The mean nearest-neighbour distance and density in this table belong to 9 crystals that contain manganese and result from calculations with MACE-MPA-0 in MACE. The column with the mean atomic mass follows from the formula and does not depend on the calculations.

```
crystal	structure	mean atomic mass (u)	mean nearest-neighbour distance (Å)	density (g/cm³)
Mn3FeIr12	Im-3m	158.0	2.7088	18.589
Mn2FeNi4Pd	P-4m2	63.4	2.5522	8.568
Mn2Fe2N	Cmmm	47.1	1.8882	7.575
Mn2AlGa	Pmmm	51.6	2.6327	6.331
ScMn2Sb2	P-3m1	79.7	2.7332	5.987
MnBe2Co	Heusler	33.0	2.3020	5.831
CsMnI3	P6_3/mmc	113.7	3.1753	4.409
Mg3MnTe4	P-4m2	79.8	2.8009	3.885
K2NaMnF6	I4/mmm	27.0	2.1946	2.901
```

Sort the table by mean atomic mass, and the mean nearest-neighbour distance mostly increases along with it. Mn3FeIr12 and Mg3MnTe4 go against the tendency. The mean atomic mass of Mn3FeIr12 is higher (158.0 u, compared with 79.8 u), and still its mean nearest-neighbour distance is smaller: 2.7088 Å compared with 2.8009 Å. CsMnI3 has the largest mean nearest-neighbour distance in the table, 3.1753 Å, and Mn2Fe2N has the smallest, 1.8882 Å.